### Calculated densities for crystals that contain sulfur

For 9 crystals that contain sulfur, densities were computed with PBE, using the unnamed plane-wave code, and are collected below. The mean atomic mass is not a calculated result but follows directly from the formula.

```
crystal  structure  mean atomic mass (u)  density (g/cm³)
LiBeS3        P4mm                 22.43            2.080
Zn2S        P4/mmm                 54.27            3.060
Mg3CdS4     P4/mmm                 39.20            3.479
Cd2S        P4/mmm                 85.63            4.023
Pd2PtS6      P-31m                 66.70            4.819
MgCd3S4     I4/mmm                 61.22            5.051
SnPb3S4       Cmmm                108.57            6.775
Cd5S         P-3m1                 99.02            6.937
Hf5S3       I4/mcm                123.58           11.751
```

At the top of the range sits Hf5S3, with a density of 11.751 g/cm³. LiBeS3 is at the bottom with 2.080 g/cm³. Sorting by mean atomic mass roughly sorts by density as well, with a higher mean atomic mass usually meaning a higher density. Not every pair follows the tendency. The mean atomic mass of Cd2S is higher than that of MgCd3S4 (85.63 u versus 61.22 u), while its density of 4.023 g/cm³ is lower than the 5.051 g/cm³ of MgCd3S4. For Cd2S the atoms weigh more on average, yet the density is lower than for MgCd3S4. They take up more room: 35.35 Å³ per atom against 20.13 Å³.

Usually PBE slightly overestimates volumes compared with measurement, so the densities come out slightly low.